This table gives the work function and density of states near the Fermi level of 11 films that contain magnesium. The values are results of calculations with r2SCAN in VASP 6.6.1. Each structure had first been relaxed with a different method, PBE.

| crystal | crystal structure | film | work function (eV) | DOS within 0.2 eV of the Fermi level (states/eV per atom) |
|---|---|---|---|---|
| MgB2(11-20) | P6/mmm | 6.2 Å | 4.340 | 0.30 |
| Mg2ZnPd(110) | Heusler | 11.4 Å | 4.056 | 0.37 |
| MgCd(110) | Pmma | 6.9 Å | 3.944 | 0.38 |
| Mg3Au(0001) | – | 8 Å, Mg at the surface | 3.340 | 0.40 |
| Mg2MnAu(0001) | – | 8 Å, Mn at the surface | 3.671 | 0.42 |
| Ca3Mg2Al5Si5(11-20) | – | 10 Å, Mg at the surface | 4.594 | 0.43 |
| Mg5Au(10-10) | R32 | 7.7 Å | 3.667 | 0.44 |
| Mg2Sb3(11-20) | P-3m1 | 7.2 Å | 4.603 | 0.45 |
| MgNiBi(110) | half-Heusler | 11.1 Å | 4.159 | 0.48 |
| Mg4CdPb(110) | – | 10 Å, Cd at the surface | 3.844 | 0.52 |
| MgAl2(010) | Cmmm | 6.3 Å | 3.979 | 0.64 |

Knowing the work function of a crystal in this table does not tell us much about its density of states near the Fermi level. Of all entries, MgAl2(010) has the highest density of states near the Fermi level (0.64 states/eV per atom). At the other end stands MgB2(11-20), with 0.30 states/eV per atom. A similar work function does not imply a similar density of states near the Fermi level. For MgCd(110) the values are 3.944 eV and 0.38 states/eV per atom. For MgAl2(010) they are 3.979 eV and 0.64 states/eV per atom.